Below are 13 films with (110) faces with their minimum direct gap, electron affinity and ionisation energy, all calculated with LDA using CP2K 2026.2. All crystal structures had first been relaxed with r2SCAN.

```
crystal       crystal structure              film  minimum direct gap (eV)  electron affinity (eV)  ionisation energy (eV)
BSbO4(110)             I4_1/amd             6.7 Å                      1.4                     6.9                     8.3
SiGe(110)                  Imm2  10.3 Å, H-capped                      1.5                     3.5                     4.3
SnSeS(110)                 Imma             8.0 Å                      0.6                     5.4                     6.0
MgO(110)              rock salt            10.4 Å                      1.9                     3.0                     4.9
Ga2InP3(110)             Cmc2_1            11.6 Å                      1.5                     4.1                     5.5
RbKIBr(110)              P4/mmm            13.8 Å                      3.8                     2.2                     6.0
AlCuS2(110)               I-42d             7.4 Å                      2.0                     3.8                     5.6
Cs3AlF6(110)              Fm-3m             6.5 Å                      4.7                     1.6                     6.3
ZnSiP2(110)               I-42d             3.8 Å                      1.5                     4.5                     6.0
InAgSe2(110)              I-42d             8.6 Å                      1.0                     4.8                     5.8
MgSnAs2(110)              I-42d             6.5 Å                      0.5                     4.7                     5.2
LaVO4(110)             I4_1/amd             5.3 Å                      3.2                     4.1                     7.3
Cs2SiF6(110)              Fm-3m            12.5 Å                      6.5                     1.5                     8.0
```

At 6.5 eV, the minimum direct gap of Cs2SiF6(110) is the largest. At 0.5 eV, that of MgSnAs2(110) is the smallest. Crystals with a larger minimum direct gap mostly have a smaller electron affinity. Compare BSbO4(110) and MgSnAs2(110): BSbO4(110) has the larger minimum direct gap (1.4 eV, 0.5 eV), but the larger electron affinity (6.9 eV, 4.7 eV). Compare LaVO4(110) with SiGe(110) as well. The minimum direct gap of LaVO4(110) is larger (3.2 eV versus 1.5 eV), while its electron affinity is larger (4.1 eV versus 3.5 eV), which is another exception.